Listed below are 13 point defects in crystals that contain germanium. For each, the defect formation energy, maximum shift of a host atom and outward shift of the neighbours were obtained by calculation with rVV10 in the unnamed plane-wave code.

| crystal | crystal structure | defect | defect formation energy (eV) | max. shift of a host atom (Å) | mean outward shift of neighbours (Å) |
|---|---|---|---|---|---|
| GeSn5C4 | R3m | Sn vacancy (site 5 of 5), cell of 29 atoms | 4.37 | 0.33 | 0.3 |
| ScGeSbTe4 | R3m | Te vacancy (next to 3 Sb and 3 Sc), cell of 27 atoms | 2.67 | 0.22 | 0.0 |
| GeBi3SbSe7 | P3m1 | Ge-on-Se antisite (site 7 of 7), cell of 36 atoms | 1.96 | 0.12 | −0.1 |
| Ge3Bi2Te6 | R3m | Te vacancy (site 2 of 6), cell of 32 atoms | 1.96 | 0.28 | 0.3 |
| Cr2SiGeTe6 | R3 | Cr vacancy (site 1 of 2), cell of 29 atoms | 1.80 | 0.16 | 0.1 |
| HfTiGe2Te8 | Cm | Te vacancy (site 1 of 8), cell of 35 atoms | 1.75 | 1.66 | −0.5 |
| GeSnSe2 | Pmc2_1 | Ge vacancy, cell of 31 atoms | 1.63 | 0.36 | 0.0 |
| Ge2As2Te5 | P-3m1 | Te vacancy (next to 3 As), cell of 35 atoms | 1.62 | 0.30 | 0.0 |
| Ge3SnSe3S | Pm | S-on-Ge antisite (site 2 of 3), cell of 32 atoms | 1.48 | 0.38 | 0.1 |
| GeBiSbTe4 | R-3m | Ge vacancy (site 2 of 2), cell of 41 atoms | 1.11 | 0.11 | 0.0 |
| Ge4Te2SeS | Pm | Ge vacancy (next to 1 Se and 2 Te), cell of 31 atoms | 1.06 | 1.20 | 0.5 |
| GaGe2SbTe5 | P3m1 | Ge vacancy (site 1 of 2), cell of 35 atoms | 0.72 | 0.62 | 0.0 |
| Ge3SnTeSe3 | Pm | Sn-on-Ge antisite (site 2 of 3), cell of 32 atoms | −0.27 | 0.12 | 0.1 |

The largest maximum shift of a host atom in the table belongs to the Te vacancy in HfTiGe2Te8, with 1.66 Å, and the smallest to the Ge vacancy in GeBiSbTe4, with 0.11 Å. A relation between the maximum shift of a host atom and the defect formation energy is not apparent from these data. All defects considered are neutral. Their energies are given for exchange of atoms with the pure elements.